The table lists maximum atomic spin moment and density of states near the Fermi level for 7 sheets that contain vanadium. All values were calculated with PBE+D3(BJ) in GPAW.

```
crystal                           form  max. spin moment of an atom (μB)  DOS within 0.2 eV of the Fermi level (states/eV per atom)
V2CO2                         2 layers                               0.5                                                        0.8
Hf2VS6                    single layer                               1.0                                                        0.5
VMn3O8                        2 layers                               2.9                                                        0.3
TaVSnS6                       2 layers                               1.2                                                        0.5
HfVS4                         4 layers                               1.0                                                        0.5
VTe2     parallel, Te over a deeper Te                               0.6                                                        0.7
VSbSe4                    single layer                               1.0                                                        0.6
```

V2CO2 has the highest density of states near the Fermi level in the table, 0.8 states/eV per atom. VMn3O8 has the lowest density of states near the Fermi level, 0.3 states/eV per atom. The maximum atomic spin moment mostly runs against the density of states near the Fermi level. A higher density of states near the Fermi level tends to mean a smaller maximum atomic spin moment.